**Formation energy and band gap computed for crystals of space group C222 that contain arsenic**

Calculated values of formation energy and band gap for 11 crystals of space group C222 that contain arsenic follow. Method: PBE, program: GPAW 26.7.0. The column of mean atomic mass was taken from the formulas, not computed.

\begin{tabular}{lrrr}
\hline
crystal & formation energy (eV/atom) & mean atomic mass (u) & band gap (eV) \\
\hline
In2SbAs & 0.0232 & 107 & 0.000 \\
AlIn4SbAs6 & -0.1550 & 88 & 0.000 \\
AlGaIn4As6 & -0.2908 & 84 & 0.000 \\
Ga2InAs3 & -0.3020 & 80 & 0.000 \\
AlIn4BAs6 & -0.1267 & 79 & 0.000 \\
AlGaIn4As2P4 & -0.3131 & 69 & 0.497 \\
Al6Sb4AsP & -0.2629 & 63 & 0.863 \\
GaAlAs2 & -0.4143 & 62 & 0.940 \\
Al3SbAs2 & -0.3568 & 59 & 0.879 \\
Al3As2P & -0.5305 & 44 & 1.346 \\
RbKMg4As2S2 & -0.8100 & 44 & 0.975 \\
\hline
\end{tabular}

For the remaining entries the mean band gap is 1.001 eV, against 0.083 eV for the 6 that contain indium. Crystals with a larger band gap mostly have a lower mean atomic mass. The trend breaks for GaAlAs2 and Al3SbAs2. Although the band gap of GaAlAs2 is larger, at 0.940 eV against 0.879 eV, its mean atomic mass of 62 u is higher than the 59 u of Al3SbAs2.